The minimum direct gaps of 10 crystals that contain oxygen were computed at the LDA level with GPAW with local orbitals. The table below collects the results. Structural relaxation had been done earlier with PBEsol, and those structures were used as input. Mean atomic masses were taken from the formulas and did not come from the calculations.

| crystal | structure | minimum direct gap (eV) | mean atomic mass (u) |
|---|---|---|---|
| Cu2O | Pn-3m | 0.59 | 47.70 |
| CdSiO3 | Cm | 0.67 | 37.70 |
| TiSiO4 | Cmmm | 0.88 | 23.32 |
| In2Si2O7 | C2/m | 2.69 | 36.16 |
| LiIO3 | P6_3 | 3.27 | 36.37 |
| TiO2 | P6_222 | 3.32 | 26.62 |
| Ga2Si2O7 | C2/m | 3.53 | 27.96 |
| Sc2Si2O7 | C2/m | 4.38 | 23.46 |
| ZrSi2O6 | C222 | 5.07 | 27.04 |
| AlPO4 | I-4 | 5.99 | 20.33 |

Crystals with a larger minimum direct gap mostly had a lower mean atomic mass. Ga2Si2O7 and TiSiO4 did not follow this tendency. Ga2Si2O7 had the larger minimum direct gap of the two (3.53 eV against 0.88 eV), but its mean atomic mass of 27.96 u was higher than the 23.32 u of TiSiO4. The largest minimum direct gap was found for AlPO4, at 5.99 eV. The smallest minimum direct gap belonged to Cu2O, at 0.59 eV.